Calculated mean nearest-neighbour distance and density for crystals of space group P6/mmm

Calculations with optB88-vdW, run in CP2K, gave the mean nearest-neighbour distance and density of 10 crystals of space group P6/mmm, which are listed in the table. The column for mean atomic mass was filled in from the formulas, not from the calculations.

```
crystal,mean nearest-neighbour distance (Å),density (g/cm³),mean atomic mass (u)
VB2,1.9190,5.1,24.19
AlB2,1.9541,3.1,16.20
TiB2,1.9588,4.5,23.16
MgB2,2.0255,2.6,15.31
ZrB2,2.0695,6.1,37.61
WS3,2.3460,4.2,70.00
WSe3,2.4834,5.3,105.19
LaPt5,2.7992,16.1,185.72
CaCd2,3.0665,5.5,88.30
Hg,3.2386,11.3,200.59
```

Of the crystals in the table, LaPt5 had the highest density, at 16.1 g/cm³, and MgB2 the lowest density, at 2.6 g/cm³. A higher mean atomic mass tended to go with a higher density in this set. Against this tendency, WS3 had a higher mean atomic mass than VB2 (70.00 u against 24.19 u) but a density that was lower (4.2 g/cm³ against 5.1 g/cm³). WS3 had heavier atoms than VB2 and was still less dense. The reason was the volume per atom, which was 27.9 Å³ for WS3 and 7.9 Å³ for VB2. Among the crystals in the table, 5 contain boron. Their mean density came to 4.3 g/cm³, while the remaining crystals averaged 8.5 g/cm³.